**Density of states near the Fermi level and net spin moment per atom across crystals that contain cobalt**

Below you'll find density of states near the Fermi level and net spin moment per atom for 12 crystals that contain cobalt. These are calculated values. I used FLEUR with PBEsol. The structures were relaxed with PBE before these calculations.

| crystal | DOS within 0.2 eV of the Fermi level (states/eV per atom) | net moment per atom (μB) |
|---|---|---|
| Fe3Co2Ni (P-3m1) | 1.24 | 2.087 |
| Fe3Co2Pt (P-3m1) | 1.10 | 2.103 |
| Co3Mo (P-6m2) | 1.08 | 1.008 |
| FeCo2Pt2 (I4/mmm) | 0.92 | 1.405 |
| Fe2Co3Pt3 (Pmmm) | 0.90 | 1.520 |
| Fe3CoNi2 (Pmmm) | 0.90 | 1.765 |
| Fe5CoNi4 (C2/m) | 0.80 | 1.701 |
| CoNi3B2 (Fmm2) | 0.73 | 0.138 |
| Fe2CoPd (P4/mmm) | 0.71 | 1.930 |
| AlCo (WC type) | 0.66 | 0.313 |
| TiAlCo2 (P4/mmm) | 0.60 | 0.194 |
| Al3Co2Rh (P4/mmm) | 0.44 | 0.000 |

If you sort by density of states near the Fermi level, the net spin moment per atom mostly rises along with it. A higher density of states near the Fermi level tends to mean a larger net spin moment per atom. Co3Mo and Fe2CoPd go against this. Co3Mo has the higher density of states near the Fermi level of the two (1.08 states/eV per atom against 0.71 states/eV per atom), but its net spin moment per atom is smaller: 1.008 μB against 1.930 μB. Al3Co2Rh has the lowest density of states near the Fermi level here, 0.44 states/eV per atom. At the other end is Fe3Co2Ni, with 1.24 states/eV per atom. I split the table. The 3 crystals that contain aluminium average 0.57 states/eV per atom in density of states near the Fermi level. The remaining ones average 0.93 states/eV per atom.